Debye temperature and minimum optical phonon frequency of crystals that contain molybdenum from calculation

The following table gives calculated values of Debye temperature and minimum optical phonon frequency for 12 crystals that contain molybdenum. The calculations were carried out in the chgnet package at the CHGNet 0.3.0 level.

```
crystal,elastic Debye temperature (K),min. optical phonon at Γ (cm⁻¹)
MoTe2O9 (P4/mmm),614.0,-142
ReMoN2O2 (Pc),358.4,82
ZrHfNbMoO8 (P2),282.1,59
CsYWMoO8 (P3m1),169.2,24
In2MoO6 (P4_2/mnm),375.7,43
MgZnMo2O8 (P2),336.6,69
In6MoO12 (R-3),344.3,20
ZrHfMo2O8 (C222),308.3,70
Re2MoO9 (P4/mmm),546.4,-123
TiAg2MoO6 (P4/mmm),457.7,-214
CrMoO6 (P4/mmm),614.3,-257
MoTeO6 (P4/mmm),614.9,-158
```

The Debye temperature spans a range from 169.2 K for CsYWMoO8 up to 614.9 K for MoTeO6. Crystals with a higher minimum optical phonon frequency tend to have a lower Debye temperature, although the trend is not strict. Not all crystals follow the trend, as ReMoN2O2 and CsYWMoO8 show. The minimum optical phonon frequency is higher for ReMoN2O2 (82 cm⁻¹ versus 24 cm⁻¹), but the Debye temperature of ReMoN2O2, 358.4 K, is higher than that of CsYWMoO8, 169.2 K.

Negative numbers in the following table of phonon frequencies represent imaginary frequencies. Their presence means that the structure is not stable in the form considered here.